**Calculated density, formation energy and maximum atomic spin moment for crystals of two elements**

The following table contains calculated values: the density, formation energy and maximum atomic spin moment of 7 crystals of two elements, obtained with PBE+D2 in Quantum ESPRESSO.

| crystal | structure | density (g/cm³) | formation energy (eV/atom) | max. spin moment of an atom (μB) |
|---|---|---|---|---|
| MnCl2 | CdI2 type | 3.07 | -1.147 | 4.4 |
| MnCl2 | fluorite | 3.27 | -0.834 | 4.5 |
| MnCl2 | R-3m | 3.07 | -1.147 | 4.4 |
| Co2Te3 | R-3 | 8.08 | -0.089 | 0.7 |
| CoAg | WC type | 9.85 | 0.487 | 1.8 |
| Cr2Te3 | R-3 | 6.53 | -0.194 | 3.1 |
| CoPd | WC type | 10.67 | 0.113 | 2.0 |

Averaged over the 3 crystals that contain chlorine, the formation energy is -1.043 eV/atom. For the remaining crystals the mean is 0.079 eV/atom. A tendency can be seen in the table: a higher formation energy mostly comes with a higher density. Not every pair follows this pattern. For CoAg the formation energy is 0.487 eV/atom and for CoPd it is 0.113 eV/atom, so CoAg has the higher formation energy, yet the density of CoAg, 9.85 g/cm³, is lower than the 10.67 g/cm³ of CoPd.